The table lists the maximum gap near the Fermi level, distance to the site's neighbours and change in volume per atom of 10 point defects in crystals that contain magnesium. All values come from calculations with PBEsol in VASP.

| crystal | crystal structure | defect | max. gap near the Fermi level (eV) | mean distance to neighbours (Å) | change in volume (%) |
|---|---|---|---|---|---|
| Mg2OsH6 | Fm-3m | Li-doped, cell of 72 atoms | 3.166 | 2.3083 | 0.2 |
| Mg2SiGeN4 | P2_1 | O-doped, cell of 32 atoms | 2.861 | 2.0045 | 1.2 |
| MgO | rock salt | 25% F | 2.775 | 2.1888 | 12.5 |
| MgH2 | rutile | In-doped, cell of 48 atoms | 2.516 | 2.0265 | 2.0 |
| Mg4Si2GeSnN8 | P1 | B-doped, cell of 32 atoms | 2.463 | 1.6056 | -1.9 |
| MgTe | wurtzite | 12.5% Be | 2.260 | 2.5004 | -4.8 |
| MgZnSe2 | P3m1 | As-doped, −0.8% biaxial strain in the (0001) plane, cell of 36 atoms | 1.418 | 2.4642 | 0.5 |
| Mg2ZnCdTe4 | Cm | Sb-doped, cell of 32 atoms | 1.014 | 2.7357 | -0.2 |
| MgHgS2 | P3m1 | 11.1% Ga | 0.766 | 2.3133 | -0.4 |
| BaMg2Bi2 | P-3m1 | 16.7% Sn | 0.572 | 2.8959 | -0.5 |

Crystals with a larger maximum gap near the Fermi level tend to have a smaller distance to the site's neighbours, though not in every case. Against the trend, the distance to the site's neighbours of Li-doped Mg2OsH6 is larger than that of B-doped Mg4Si2GeSnN8, 2.3083 Å against 1.6056 Å, although its maximum gap near the Fermi level is larger, 3.166 eV against 2.463 eV. The table places BaMg2Bi2 with 16.7% Sn at the top in distance to the site's neighbours with 2.8959 Å and B-doped Mg4Si2GeSnN8 at the bottom with 1.6056 Å.